Calculated volume per atom, density and maximum atomic spin moment of crystals of four elements

For 6 crystals of four elements, the volume per atom, density and maximum atomic spin moment were calculated with PBEsol+U, using Quantum ESPRESSO 7.5. The table collects the results. The mean atomic mass in the table follows from the formula alone and needs no calculation.

| crystal | structure | mean atomic mass (u) | volume per atom (Å³) | density (g/cm³) | max. spin moment of an atom (μB) |
|---|---|---|---|---|---|
| Ba2TiMnO6 | Fm-3m | 47.35 | 12.3 | 6.39 | 2.786 |
| Sr2TiMnO6 | Fm-3m | 37.40 | 11.4 | 5.45 | 2.632 |
| Sr2YFeO6 | Fm-3m | 41.60 | 12.8 | 5.38 | 2.633 |
| Rb2KCrF6 | Fm-3m | 37.60 | 17.2 | 3.64 | 2.462 |
| Cs2KCrF6 | Fm-3m | 47.09 | 18.0 | 4.34 | 2.472 |
| CsVMo2O8 | P-3m1 | 41.98 | 18.5 | 3.76 | 1.480 |

- Ba2TiMnO6 has the largest maximum atomic spin moment in the table, 2.786 μB, and CsVMo2O8 has the smallest, at 1.480 μB.
- In general, the maximum atomic spin moment is larger where the density is higher, though not in every case.
- Sr2TiMnO6 and Sr2YFeO6 go against the tendency. With 5.45 g/cm³ against 5.38 g/cm³, the density of Sr2TiMnO6 is higher, while its maximum atomic spin moment, 2.632 μB, is smaller than that of Sr2YFeO6, 2.633 μB.